The following table collects calculated density, maximum zone-centre phonon frequency without LO shift, density of states near the Fermi level and maximum atomic spin moment for 6 crystals that contain nickel. We obtain them with PBEsol in VASP 6.6.1.

```
crystal,structure,density (g/cm³),"max. phonon at Γ, no LO shift (cm⁻¹)",DOS within 0.2 eV of the Fermi level (states/eV per atom),max. spin moment of an atom (μB)
MnGaNiRh,Pmmm,9.361,269.9,0.40,3.5
FeCoNi2,P4mm,9.114,287.0,1.01,2.5
CoNi,CsCl type,9.284,249.6,1.75,1.7
NiMoSi,half-Heusler,7.141,297.9,1.12,0.9
Ni2ReSn,Heusler,12.870,195.0,1.13,0.8
NiCuPt,half-Heusler,12.344,273.5,1.47,0.7
```

The maximum atomic spin moment and the density of states near the Fermi level tend to move in opposite directions: a larger maximum atomic spin moment usually comes with a lower density of states near the Fermi level. Compare CoNi with Ni2ReSn: the maximum atomic spin moment is 1.7 μB for CoNi and 0.8 μB for Ni2ReSn, while the density of states near the Fermi level is 1.75 states/eV per atom and 1.13 states/eV per atom. So the crystal with the larger maximum atomic spin moment here has the higher density of states near the Fermi level. Of all entries, MnGaNiRh has the largest maximum atomic spin moment, at 3.5 μB, and NiCuPt the smallest maximum atomic spin moment, at 0.7 μB.